Maximum zone-centre phonon frequency without LO shift and volume per atom of crystals that contain aluminium

The table lists 7 crystals that contain aluminium with their maximum zone-centre phonon frequency without LO shift and volume per atom. All values were calculated with HSE06+D3 in VASP.

```
crystal    structure  max. phonon at Γ, no LO shift (cm⁻¹)  volume per atom (Å³)
AlS         P6_3/mmc                                509.86                 22.05
Mg2Al2Se5      P-3m1                                486.47                 23.15
MgAl2Se4        R-3m                                485.81                 24.07
Zn2Al2Se5      P-3m1                                480.42                 22.37
Ca2Al2Se5      P-3m1                                477.28                 26.00
Al2Cd2Se5      P-3m1                                472.67                 24.50
Al2TeSe        P-6m2                                457.37                 28.43
```

Here maximum zone-centre phonon frequency without LO shift and volume per atom mostly move in opposite directions. A higher maximum zone-centre phonon frequency without LO shift usually comes with a smaller volume per atom. Mg2Al2Se5 and Zn2Al2Se5 break the pattern. With 486.47 cm⁻¹ against 480.42 cm⁻¹, Mg2Al2Se5 has the higher maximum zone-centre phonon frequency without LO shift. Its volume per atom of 23.15 Å³ is larger than the 22.37 Å³ of Zn2Al2Se5. Al2TeSe has the largest volume per atom in the table, at 28.43 Å³. AlS has the smallest volume per atom, at 22.05 Å³.